Density of states near the Fermi level, substitution energy and distance to the site's neighbours of point defects in crystals that contain platinum

This table covers 14 point defects in crystals that contain platinum. The columns give density of states near the Fermi level, substitution energy and distance to the site's neighbours, calculated with PBEsol in the unnamed code.

| crystal | crystal structure | defect | DOS within 0.4 eV of the Fermi level (states/eV per atom) | substitution energy (eV) | mean distance to neighbours (Å) |
|---|---|---|---|---|---|
| VPt3 | Cu3Au type | Nb-doped, cell of 32 atoms | 0.98 | -0.542 | 2.76 |
| PdPt3Si3Ge | Pm | Al-doped, cell of 32 atoms | 0.24 | -0.743 | 2.65 |
| Pt | fcc | Be-doped, cell of 36 atoms | 1.36 | -1.188 | 2.71 |
| NiPt5SiGe3 | Amm2 | As-doped, cell of 30 atoms | 0.40 | 0.553 | 2.55 |
| PtSe | P4_2/mmc | Sb-doped, cell of 32 atoms | 0.41 | 1.166 | 2.53 |
| Pt3Te4 | R-3m | I-doped, cell of 28 atoms | 0.34 | 0.401 | 2.76 |
| Zr2PtIr3Si4 | P-4m2 | Hf-doped, cell of 30 atoms | 0.38 | 0.419 | 3.10 |
| LaPt2Si2 | Cmme | In-doped, cell of 30 atoms | 0.48 | 0.991 | 2.71 |
| YGa3Pt | I-4m2 | Al-doped, cell of 25 atoms | 0.39 | -0.021 | 2.48 |
| AlPt3 | Cu3Au type | Sn-doped, cell of 32 atoms | 0.56 | 1.242 | 2.80 |
| Pt7Ir | Cmmm | Ag-doped, cell of 32 atoms | 1.41 | -0.164 | 2.78 |
| Al4CuPt3 | R3 | Cd-doped, cell of 32 atoms | 0.25 | 1.243 | 2.73 |
| ZrPtSi2 | Pmn2_1 | Ir-doped, cell of 32 atoms | 0.34 | -0.064 | 2.52 |
| Fe4CoNi2Pt | P4/mmm | B-doped, cell of 32 atoms | 0.91 | 1.015 | 2.53 |

Hf-doped Zr2PtIr3Si4 has the largest distance to the site's neighbours in the table, 3.10 Å. The smallest distance to the site's neighbours belongs to Al-doped YGa3Pt, with 2.48 Å. In this table, the distance to the site's neighbours does not follow the density of states near the Fermi level in any clear way. We consider neutral defects only. The reference for exchanged atoms is the pure elements.